Table of distance to the site's neighbours and change in volume per atom for antimony-doped crystals

The table lists the distance to the site's neighbours and change in volume per atom of 14 antimony-doped crystals, calculated with PBE in GPAW.

```
crystal    crystal structure                      defect  mean distance to neighbours (Å)  change in volume (%)
GeSnO4                  Cmmm  Sb-doped, cell of 24 atoms                             2.05                  4.86
KAgGeF6                F-43m  Sb-doped, cell of 36 atoms                             2.05                  3.89
CaCdF4                  Pmmn  Sb-doped, cell of 24 atoms                             2.35                  3.72
SiGe4Sn                 P3m1  Sb-doped, cell of 24 atoms                             2.72                  3.32
Si4SnC5                  R3m  Sb-doped, cell of 30 atoms                             2.18                  3.22
CoSi                   P2_13  Sb-doped, cell of 32 atoms                             2.65                  2.84
SiGe2Sn                   Pm  Sb-doped, cell of 24 atoms                             2.76                  2.61
KBiS2                   R-3m  Sb-doped, cell of 28 atoms                             3.19                  2.36
Si                       R-3  Sb-doped, cell of 32 atoms                             2.64                  2.15
PdAs2                   Pa-3  Sb-doped, cell of 24 atoms                             2.62                  1.64
Ge2Sn                  P-3m1  Sb-doped, cell of 24 atoms                             2.79                  0.77
Si3Ge4Sn                P3m1  Sb-doped, cell of 32 atoms                             2.65                  0.21
Li6LaYBi4               P2/m  Sb-doped, cell of 24 atoms                             3.08                 -0.83
Te2Se                     C2  Sb-doped, cell of 27 atoms                             2.79                 -1.79
```

With almost equal distances to the site's neighbours, 2.76 Å and 2.79 Å, Sb-doped SiGe2Sn and Sb-doped Te2Se still differ clearly in change in volume per atom: 2.61 % against -1.79 %. Crystals with a larger distance to the site's neighbours tend to have a smaller change in volume per atom. Compare Sb-doped SiGe4Sn and Sb-doped PdAs2: distance to the site's neighbours 2.72 Å and 2.62 Å, change in volume per atom 3.32 % and 1.64 %. Despite the larger distance to the site's neighbours, Sb-doped SiGe4Sn has the larger change in volume per atom. A further exception: Sb-doped KBiS2 has the larger distance to the site's neighbours (3.19 Å against 2.65 Å for Sb-doped Si3Ge4Sn), yet its change in volume per atom is larger (2.36 % against 0.21 %).